**Comparing density of states near the Fermi level, mean nearest-neighbour distance and work function across films with (10-10) faces**

Here, 14 films with (10-10) faces are listed with their density of states near the Fermi level, mean nearest-neighbour distance and work function. Each value was computed with PBE in Quantum ESPRESSO.

| crystal | crystal structure | film | DOS within 0.2 eV of the Fermi level (states/eV per atom) | mean nearest-neighbour distance (Å) | work function (eV) |
|---|---|---|---|---|---|
| YAlPd(10-10) | P-62m | 12.4 Å | 0.8 | 2.74 | 3.04 |
| ZrRe2(10-10) | P6_3/mmc | 13.7 Å | 0.8 | 2.72 | 3.88 |
| LiAg(10-10) | NiAs type | 5.1 Å | 0.3 | 2.72 | 3.41 |
| Al2Si(10-10) | CdI2 type | 12.3 Å | 0.5 | 2.69 | 4.21 |
| Ti(10-10) | P6/mmm | 14.5 Å | 1.2 | 2.66 | 3.49 |
| Zn3Ga2(10-10) | – | 12 Å, Ga at the surface | 0.4 | 2.66 | 3.92 |
| Ru(10-10) | hcp | 18.8 Å | 1.1 | 2.65 | 4.78 |
| CoRu3(10-10) | – | 9 Å, Co at the surface | 1.3 | 2.58 | 4.80 |
| NbMnAs2(10-10) | – | 9 Å, As at the surface | 0.7 | 2.51 | 4.74 |
| NbN(10-10) | NiAs type | 5.2 Å | 0.8 | 2.13 | 3.55 |
| Ti2CN(10-10) | P-3m1 | 10.4 Å | 0.6 | 2.10 | 2.98 |
| TaN(10-10) | P-62m | 7.6 Å | 0.4 | 2.09 | 4.30 |
| ZrTa2C3(10-10) | P-3m1 | 5.6 Å | 0.5 | 2.04 | 4.50 |
| ZrAlN2(10-10) | P-3m1 | 5.2 Å | 0.5 | 2.03 | 3.98 |

Of all crystals in the table, CoRu3(10-10) has the highest density of states near the Fermi level, at 1.3 states/eV per atom. LiAg(10-10) has the lowest density of states near the Fermi level, at 0.3 states/eV per atom. In this table, the density of states near the Fermi level and the work function are not clearly related.